In a series of MACE calculations with MACE-MPA-0, the formation energy, density and lattice parameter a were determined for 9 crystals with the Heusler structure, and the table summarizes the outcome. The mean atomic mass listed for each crystal follows from its formula alone and does not come from the calculations.

```
crystal  formation energy (eV/atom)  density (g/cm³)   a (Å)  mean atomic mass (u)
MnPd2Sb                      -0.351             9.52  6.4773                  97.4
FePd2Rh                       0.123            10.34  6.2040                  92.9
TbGaCd2                      -0.202             8.27  7.1427                 113.4
MnBe2Co                      -0.258             5.83  5.3162                  33.0
Mn2CdHg                       0.277             9.80  6.5941                 105.7
HfFe2C                        0.814            11.08  5.6575                  75.5
NiPd2Sn                      -0.336            10.48  6.2761                  97.6
LaAu2Sn                      -0.731            11.26  7.2716                 162.9
TiAl2Co                      -0.310             4.86  6.0338                  40.2
```

The mean atomic mass and the lattice parameter a broadly rise together: crystals whose mean atomic mass is higher usually also have a larger lattice parameter a. Not all crystals follow the trend, as HfFe2C and TiAl2Co show. The mean atomic mass is higher for HfFe2C (75.5 u versus 40.2 u), but the lattice parameter a of HfFe2C, 5.6575 Å, is smaller than that of TiAl2Co, 6.0338 Å. The calculated lattice parameter a reaches its largest value for LaAu2Sn, namely 7.2716 Å, and its smallest for MnBe2Co, namely 5.3162 Å.